Here we compare 9 point defects in crystals that contain sulfur. For each one the table gives the gap between filled and empty levels and maximum atomic spin moment. The values come from r2SCAN+D3(BJ)-ATM calculations in the unnamed plane-wave code. The geometries are those relaxed with r2SCAN, not with the method used for the values.

| crystal | crystal structure | defect | gap between filled and empty levels (eV) | max. spin moment of an atom (μB) |
|---|---|---|---|---|
| TiSnS4 | Imma | H interstitial, cell of 37 atoms | 0.00 | 0.7 |
| Al2S3 | Cc | Al vacancy (site 2 of 2), cell of 29 atoms | 0.00 | 0.2 |
| ZnCd6Se3S4 | R3m | Sb-doped, cell of 42 atoms | 0.00 | 0.3 |
| BeCd3S4 | P-43m | Bi-doped, cell of 32 atoms | 0.00 | 0.2 |
| In5AgSe4S4 | P-42m | N-doped, cell of 28 atoms | 0.37 | 0.7 |
| Mg2Cd3Se4S | Imm2 | As-doped, cell of 30 atoms | 0.48 | 0.4 |
| Zn2CdS3 | I-4m2 | As-doped, cell of 30 atoms | 0.53 | 0.3 |
| Mg4TeS3 | Pm | Br-doped, cell of 32 atoms | 0.59 | 0.1 |
| Na4SeSO8 | F222 | N-doped, cell of 28 atoms | 1.66 | 0.6 |

In this table the maximum atomic spin moment and the gap between filled and empty levels show no clear relation. Group the crystals. Those that contain selenium (4 of them) average 0.5 μB in maximum atomic spin moment. The remaining ones average 0.3 μB.